# Young's modulus, bulk modulus and elastic constant C13 calculated for crystals of space group I4/mmm

The following table contains Young's modulus, bulk modulus and elastic constant C13 for 7 crystals of space group I4/mmm. The values were calculated with CP2K 2026.2 at the optB88-vdW level.

```
crystal  Young's modulus (GPa)  bulk modulus (GPa)  C13 (GPa)
Ba2HfO4                 157.61                 114      64.17
Ba2TiO4                 146.43                 106      61.77
Hf2Pd                   150.52                 139     117.91
Zr2Pd                   126.68                 128     106.62
Rb2PtH4                  20.39                  17      12.34
Ba2ZrO4                 144.29                 111      64.35
K2PtH4                   23.52                  19      12.73
```

The bulk modulus is mostly higher where the elastic constant C13 is higher. An exception is formed by Ba2ZrO4 and Ba2HfO4: the elastic constant C13 of Ba2ZrO4 (64.35 GPa) is higher than that of Ba2HfO4 (64.17 GPa), yet its bulk modulus (111 GPa) is lower than that of Ba2HfO4 (114 GPa). The bulk modulus ranges from 17 GPa for Rb2PtH4 to 139 GPa for Hf2Pd. In the series Ba2TiO4 106 GPa, Ba2ZrO4 111 GPa, Ba2HfO4 114 GPa, a single element is replaced by the next one down its group, and the bulk modulus rises at each step.